How crystals of space group C2 that contain oxygen compare in band gaps

For 16 crystals of space group C2 that contain oxygen, the band gaps were calculated with WC in GPAW, and the table gathers the results. The atomic positions and cell shapes were taken from PBEsol relaxations done beforehand. The mean atomic mass column is read off the formula, not computed in the runs.

| crystal | band gap (eV) | mean atomic mass (u) |
|---|---|---|
| NaCuH2O2 | 0.000 | 20 |
| InCuH2O2 | 0.000 | 35 |
| AgAsO2 | 2.276 | 54 |
| V2ZnCdO7 | 2.302 | 36 |
| Ge3SnO8 | 2.793 | 39 |
| NaLi3V4O12 | 3.011 | 22 |
| Na3LiV4O12 | 3.074 | 24 |
| Si3SnO8 | 3.564 | 28 |
| ZrTi2O6 | 3.761 | 31 |
| Li2TaNbO6 | 3.775 | 38 |
| HfTi2O6 | 3.817 | 41 |
| Ti2GeO6 | 3.828 | 29 |
| TiGe2O6 | 4.162 | 32 |
| Si2GeO6 | 4.702 | 25 |
| LuYSi2O7 | 4.762 | 39 |
| Si3GeO8 | 4.852 | 24 |

Compare AgAsO2 and V2ZnCdO7: nearly equal in band gap (2.276 eV and 2.302 eV), they differ clearly in mean atomic mass (54 u and 36 u). There is no obvious trend linking band gap to mean atomic mass among these crystals. Splitting the table helps: the 4 entries that contain silicon average 4.470 eV in band gap, the remaining ones 2.733 eV.